**Crystals that contain hafnium: effective hole mass and density**

We calculated the effective hole mass and density of 14 crystals that contain hafnium with PBEsol, using the unnamed plane-wave code, and collect the values below. Unlike the other columns, the mean atomic mass comes from the formula and not from the calculations.

```
crystal,mean atomic mass (u),hole mass (mₑ),density (g/cm³)
Zr2Hf4Ni3Pt3Ge6 (Pmm2),116.3,0.5,10.899
Hf3SnPb2O9 (P-3m1),80.8,0.5,9.599
HfTiPb2O6 (Fm-3m),73.7,0.4,9.446
HfPbBi2O6 (Pmm2),90.0,1.1,8.779
BaSrHf2O6 (Amm2),67.8,0.9,7.982
SrHfTiPbO6 (Pmmm),61.7,0.5,7.944
Hf2SiGeO8 (Imm2),48.8,1.8,7.653
HfGe3O8 (P-42m),43.7,1.5,7.273
SrHfO3 (P6_3/mmc),62.8,1.6,7.256
ZrHfSn2O6 (R3m),60.3,0.9,6.987
ZrHfSi2C4 (Cm),46.7,2.0,6.155
HfTiSiSnO8 (I-4m2),41.8,1.4,6.121
HfTi3O8 (Immm),37.5,2.4,5.736
HfSiO4 (P-3m1),45.1,1.3,3.355
```

- Zr2Hf4Ni3Pt3Ge6 reaches the highest density in the table (10.899 g/cm³), while HfSiO4 has the lowest (3.355 g/cm³).
- The mean atomic mass and the density tend to move together. Where the mean atomic mass is higher, the density is mostly higher too.
- An exception appears between SrHfO3 (mean atomic mass 62.8 u, density 7.256 g/cm³) and Hf2SiGeO8 (mean atomic mass 48.8 u, density 7.653 g/cm³). The mean atomic mass is higher for SrHfO3, but its density is lower.
- The atoms of SrHfO3 are heavier than those of Hf2SiGeO8, yet SrHfO3 has the lower density. This follows from its larger volume per atom, 14.38 Å³ compared with 10.59 Å³.
- Another exception appears for ZrHfSn2O6 and HfGe3O8. The mean atomic mass of ZrHfSn2O6 is higher (60.3 u against 43.7 u), while its density of 6.987 g/cm³ is lower than the 7.273 g/cm³ of HfGe3O8.
- For ZrHfSn2O6, the heavier atoms are outweighed by the space they fill. Its volume per atom is 14.33 Å³, compared with 9.98 Å³ for HfGe3O8, which makes ZrHfSn2O6 the less dense of the two.
- The mean density is 5.821 g/cm³ for the 4 crystals that contain silicon and 8.190 g/cm³ for the remaining ones.